**Computed band gap and layer spacing for a set of sheets that contain hafnium**

For 16 sheets that contain hafnium, the band gap and layer spacing were calculated with rev-vdW-DF2 using Quantum ESPRESSO 7.5, and the results are collected in the table below.

| crystal | form | band gap (eV) | layer spacing (Å) |
|---|---|---|---|
| Hf3Se5S | 2 layers | 0.63 | 6.18 |
| ZrHf2Se5S | 2 layers | 0.52 | 6.16 |
| HfTiTe2Se2 | 2 layers | 0.00 | 6.45 |
| Zr2Hf3S10 | 2 layers | 1.08 | 5.86 |
| HfS2 | 4 layers | 0.39 | 6.20 |
| ZrHf4S10 | 2 layers | 1.08 | 5.85 |
| HfSnTe2Se2 | 2 layers | 0.00 | 6.57 |
| ZrHfS4 | 2 layers | 1.04 | 5.84 |
| ZrHf3Se8 | 2 layers | 0.45 | 6.20 |
| Hf3TiS8 | 2 layers | 0.71 | 5.82 |
| ZrHfTe2Se2 | 2 layers | 0.00 | 6.55 |
| ZrHfSe3S | 2 layers | 0.43 | 6.14 |
| HfTeSe | 3 layers | 0.00 | 6.50 |
| HfTe2 | 3 layers | 0.00 | 6.73 |
| HfSeS | parallel, Se over S | 0.70 | 6.61 |
| Hf3Te2Se2S2 | 2 layers | 0.00 | 6.64 |

HfSeS and Hf3Te2Se2S2 have almost the same layer spacing (6.61 Å and 6.64 Å) but clearly different values of band gap (0.70 eV and 0.00 eV). On the whole, the band gap tends to fall as the layer spacing rises. For HfSeS and HfS2 the pattern is reversed: HfSeS has the larger layer spacing (6.61 Å vs 6.20 Å) but the larger band gap (0.70 eV vs 0.39 eV). Averaged over the 6 crystals that contain tellurium, the band gap is 0.00 eV. The remaining crystals average 0.70 eV.